The table below lists the band gap, effective hole mass and effective electron mass of 9 crystals that contain aluminium, as calculated with PBEsol in VASP 6.6.1.

```
crystal       structure  band gap (eV)  hole mass (mₑ)  electron mass (mₑ)
LuScAl2O6         Fm-3m          1.789             0.7                0.64
YAl4N5             C2/m          1.750             0.5                0.48
YAl2GaN4         I4/mmm          1.702             0.4                0.22
AlIn3S4              Cc          1.229             0.4                0.32
Al3CuAs2S2        P-4m2          1.144             0.4                0.20
AlInAu2S4        P222_1          0.634             1.0                0.21
Al4Ga2Sb3As3         Pm          0.387             0.1                0.06
AlGa2In3N6         Amm2          0.383             0.5                0.26
Al3GaSb3P            Cm          0.371             0.2                0.09
```

Of all the entries, LuScAl2O6 shows the largest effective electron mass (0.64 mₑ) and Al4Ga2Sb3As3 the smallest (0.06 mₑ). As a rule, those crystals whose band gap is larger also have an effective electron mass that is larger. Not every pair follows the trend. Al3CuAs2S2, whose band gap is larger than that of AlGa2In3N6 (1.144 eV versus 0.383 eV), has an effective electron mass of 0.20 mₑ, which is smaller than the 0.26 mₑ found for AlGa2In3N6. For the 4 crystals that contain gallium, the effective electron mass averages 0.16 mₑ. The other crystals have a mean value of 0.37 mₑ.